Using TPSS in VASP 6.6.1, formation energy, mean nearest-neighbour distance and density were calculated for 15 crystals that contain nitrogen, and the table gives the results. The mean atomic mass needs no calculation of the crystal, since the formula fixes it.

```
crystal          formation energy (eV/atom)  mean atomic mass (u)  mean nearest-neighbour distance (Å)  density (g/cm³)
Si3N4 (I-43d)                         -1.08                    20                               1.7504            3.446
Al7GaN8 (Pmm2)                        -1.35                    23                               1.9004            3.602
Sc4CN3 (Pm-3m)                        -1.58                    29                               2.2772            4.111
Sc2AlGaN4 (R3m)                       -1.31                    30                               2.1543            4.907
Ti4CN3 (Pm-3m)                        -1.65                    31                               2.1321            5.257
ZrN (P6_3/mmc)                        -1.64                    53                               2.1807            6.154
GaIn7N8 (Pmm2)                         0.05                    62                               2.1231            6.631
Zr2NbN3 (P-3m1)                       -1.56                    53                               2.2643            7.492
Hf2SiN4 (P-3m1)                       -0.97                    63                               1.8844            7.818
ZrMoN2 (P-3m1)                        -0.90                    54                               2.2297            8.020
In4CN3 (Pm-3m)                         0.52                    64                               2.3592            8.114
MoN (rock salt)                       -0.05                    55                               2.1697            8.938
MoN (WC type)                         -0.34                    55                               2.1890            8.954
TaN (P-62m)                           -1.19                    97                               2.0936           14.076
TaWCN (P-6m2)                         -0.56                    98                               2.2029           15.027
```

The density is highest for TaWCN (15.027 g/cm³) and lowest for Si3N4 (3.446 g/cm³). The density and the mean atomic mass tend to rise together: a crystal whose density is higher usually has a higher mean atomic mass. ZrMoN2 runs against this: its density is higher than that of GaIn7N8 (8.020 g/cm³ against 6.631 g/cm³), yet its mean atomic mass, 54 u, is lower than the 62 u of GaIn7N8. Density equals mean atomic mass divided by volume per atom. The atoms of GaIn7N8 are heavier, but each takes up 15.425 Å³ against 11.139 Å³ in ZrMoN2, which makes GaIn7N8 the less dense of the two.